For 9 crystals that contain selenium, the table gives the densities as calculated in VASP 6.6.1 at the PBEsol level. The column for mean atomic mass comes from the formula, not from the calculations.

\begin{tabular}{lrrr}
\hline
crystal & structure & mean atomic mass (u) & density (g/cm³) \\
\hline
Mg6Se5S & P-62m & 48 & 4.001 \\
MgCu7Se2S6 & P3m1 & 51 & 4.675 \\
K2PdSe2 & Immm & 69 & 4.295 \\
ZnCrSe2 & P3m1 & 69 & 5.010 \\
KLaZr2Se6 & P4/mmm & 83 & 5.022 \\
Ba2TiNbSe6 & P-3m1 & 89 & 5.851 \\
Hg4SeS3 & Pm & 122 & 7.692 \\
Hg2SeS & Pmmn & 128 & 9.813 \\
SnPbTeSe & P4/mmm & 133 & 7.346 \\
\hline
\end{tabular}

Compared pair by pair, the crystal whose density is higher usually has the higher mean atomic mass too. The tendency does not hold for MgCu7Se2S6 and K2PdSe2. Although MgCu7Se2S6 has a higher density (4.675 g/cm³ against 4.295 g/cm³), its mean atomic mass of 51 u is lower than the 69 u of K2PdSe2. K2PdSe2 is less dense than MgCu7Se2S6 even though its atoms are heavier. The reason is the room its atoms take up, with a volume per atom of 26.5 Å³ against 18.2 Å³. The density ranges from 4.001 g/cm³ for Mg6Se5S to 9.813 g/cm³ for Hg2SeS.